For 9 crystals that contain sodium, the table gives the maximum atomic spin moment and band gap, as calculated with LAK in VASP. The geometries used here come from a relaxation with r2SCAN. Mean atomic mass: taken from the formula, not from the calculations.

| crystal | structure | max. spin moment of an atom (μB) | mean atomic mass (u) | band gap (eV) |
|---|---|---|---|---|
| K3NaCrCl6 | R-3m | 3.76 | 36.8 | 0.00 |
| NaCrS2 | R-3m | 3.06 | 34.8 | 1.94 |
| NaV2O4 | spinel | 1.46 | 27.0 | 0.00 |
| NaHf2FeO6 | Amm2 | 4.07 | 53.2 | 1.23 |
| NaNiF3 | cubic perovskite | 1.72 | 27.7 | 3.68 |
| NaV2O5 | Pmmn | 0.59 | 25.6 | 0.55 |
| NaVMnF6 | P4_2nm | 4.60 | 27.0 | 0.89 |
| NaTi2O4 | Pnma | 0.47 | 26.1 | 0.00 |
| NaFeSn2O6 | C2/c | 4.16 | 41.2 | 1.94 |

Maximum atomic spin moment and mean atomic mass mostly rise together: a larger maximum atomic spin moment usually means a higher mean atomic mass. Counterexample: NaVMnF6 and K3NaCrCl6. Maximum atomic spin moment: 4.60 μB and 3.76 μB. Mean atomic mass: 27.0 u and 36.8 u. So NaVMnF6 has the larger maximum atomic spin moment and yet the lower mean atomic mass. The maximum atomic spin moment is largest for NaVMnF6 (4.60 μB) and smallest for NaTi2O4 (0.47 μB).